### Computed surface energy and band gap for films that contain lithium

Here are 14 films that contain lithium. Their surface energy and band gap were calculated with PBE in GPAW.

```
crystal           crystal structure    film  surface energy (J/m²)  band gap (eV)
LiCuCl2(11-20)                 P3m1   5.8 Å                   0.08           2.45
Li2BrCl(110)                 P4/mmm  16.0 Å                   0.08           5.35
Li2PdH4(101)                 I4/mmm   3.7 Å                   0.19           2.51
LiCl(110)                 rock salt  14.3 Å                   0.30           5.17
LiInSe2(010)                 Pna2_1  12.8 Å                   0.34           1.78
LiPb(110)                 CsCl type  12.6 Å                   0.44           0.00
LiAg2(0001)                   P-3m1  13.6 Å                   0.58           0.00
BaLi2Si(100)                   Pmmn   9.3 Å                   0.60           0.42
LiGa2Pd(110)                Heusler   4.4 Å                   0.73           0.00
LiPd3(111)               Cu3Au type   6.7 Å                   1.16           0.00
Li2NbSbO6(11-20)                R-3   7.8 Å                   1.21           1.90
LiHfGa(11-20)                 P-6m2   8.8 Å                   1.38           0.00
LiZrNbCu(010)                  Pmm2   6.5 Å                   1.39           0.00
Li3Al2(0001)                   R-3m   9.4 Å                   1.85           0.00
```

The band gap and the surface energy tend to move in opposite directions: larger band gap, lower surface energy. Compare Li2NbSbO6(11-20) and LiPb(110): the band gap of Li2NbSbO6(11-20) is larger (1.90 eV against 0.00 eV), while its surface energy is higher (1.21 J/m² against 0.44 J/m²).